The table below lists the formation energy, maximum zone-centre phonon frequency without LO shift and Debye temperature of 19 crystals of two elements, calculated with PET-OMAD-S in UPET 0.3.1.

```
crystal    structure  formation energy (eV/atom)  max. phonon at Γ, no LO shift (cm⁻¹)  elastic Debye temperature (K)
Si7Ge          P-43m                        0.00                                494.54                            514
TiSi            Pnma                       -0.86                                457.33                            638
W3Si4         I4/mmm                       -0.37                                415.46                            503
LiAl3     Cu3Au type                       -0.08                                365.31                            560
HfAl3     Cu3Au type                       -0.37                                304.77                            349
V3Pt           Pm-3n                       -0.45                                297.22                            426
AlIr       CsCl type                       -0.92                                286.01                            404
WAs           I4_1md                        0.12                                274.06                            311
YCu5          P6/mmm                       -0.18                                271.41                            332
MoGe2         I4/mmm                       -0.24                                249.69                            501
GaRe3          Pm-3n                        0.22                                235.99                            287
CuIr            Pmmn                        0.09                                226.08                            351
ScZn2         I4/mmm                       -0.28                                206.01                            353
InPd3         I4/mmm                       -0.47                                202.19                            279
TaRh          P4/mmm                       -0.48                                193.19                            309
SrMg       CsCl type                       -0.06                                168.85                            213
HfOs       CsCl type                       -0.65                                149.62                            316
KCl        rock salt                       -1.99                                134.80                            233
CsSb2    cubic Laves                       -0.33                                 96.26                            184
```

Crystals with a higher maximum zone-centre phonon frequency without LO shift mostly also have a higher Debye temperature. HfAl3 goes against this trend. Its maximum zone-centre phonon frequency without LO shift is higher than that of MoGe2, 304.77 cm⁻¹ against 249.69 cm⁻¹. Yet its Debye temperature is lower, 349 K against 501 K. WAs and ScZn2 form a further exception. The maximum zone-centre phonon frequency without LO shift of WAs is higher (274.06 cm⁻¹ versus 206.01 cm⁻¹), while its Debye temperature (311 K) is lower than that of ScZn2 (353 K). At 638 K, the Debye temperature of TiSi is the highest listed here. The lowest value, 184 K, is that of CsSb2.